# Computed maximum shift of a host atom and outward shift of the neighbours for a set of silicon vacancies

The table below lists the maximum shift of a host atom and outward shift of the neighbours of 13 silicon vacancies, as calculated with PBEsol in VASP 6.6.1.

```
crystal	crystal structure	defect	max. shift of a host atom (Å)	mean outward shift of neighbours (Å)
FeCo2Si	Heusler	Si vacancy, cell of 31 atoms	0.04	0.0
Cr3Si	Pm-3n	Si vacancy, cell of 31 atoms	0.06	-0.1
WMoSi4	P2_1/m	Si vacancy (next to 3 Mo, 5 Si and 2 W), cell of 23 atoms	0.12	0.0
CaPd2Si2	I4/mmm	Si vacancy, cell of 24 atoms	0.12	0.1
SrCaSi	Pnma	Si vacancy, cell of 23 atoms	0.17	0.1
BaTlSiH	P3m1	Si vacancy, cell of 35 atoms	0.32	-0.3
Si11Ge3	R3m	Si vacancy (site 7 of 11), cell of 41 atoms	0.41	-0.4
Si5Ge	P3m1	Si vacancy (site 4 of 5), cell of 23 atoms	0.51	-0.2
LaTaSi2O8	I-4m2	Si vacancy (site 1 of 2), cell of 35 atoms	0.53	-0.2
Si4Ge5Sn	R3m	Si vacancy (site 3 of 4), cell of 29 atoms	0.55	-0.3
ScNbSi2O8	I-4m2	Si vacancy (site 2 of 2), cell of 35 atoms	0.62	-0.3
Si4GeC3	P-43m	Si vacancy, cell of 31 atoms	1.74	-0.4
Si4Ge3Sn	P3m1	Si vacancy (next to 4 Si), cell of 31 atoms	1.85	-0.6
```

The maximum shifts of a host atom range from 0.04 Å for the Si vacancy in FeCo2Si to 1.85 Å for the Si vacancy in Si4Ge3Sn. The maximum shifts of a host atom roughly run against the outward shifts of the neighbours, with the smaller maximum shifts of a host atom found mostly among the crystals of larger outward shift of the neighbours.

A counterexample is the Si vacancy in SrCaSi, whose outward shift of the neighbours (0.1 Å) is larger than that of the Si vacancy in Cr3Si (-0.1 Å) but whose maximum shift of a host atom (0.17 Å) is larger than the value for the Si vacancy in Cr3Si (0.06 Å). For the Si vacancy in LaTaSi2O8 and the Si vacancy in BaTlSiH, the tendency is not followed either. The Si vacancy in LaTaSi2O8 is found to have the larger outward shift of the neighbours of the two (-0.2 Å and -0.3 Å, respectively), whereas the maximum shift of a host atom calculated for the Si vacancy in LaTaSi2O8 (0.53 Å) is larger than that calculated for the Si vacancy in BaTlSiH (0.32 Å). Averaged over the 5 crystals that contain germanium, the maximum shift of a host atom is 1.01 Å. For the remaining crystals the mean is 0.25 Å.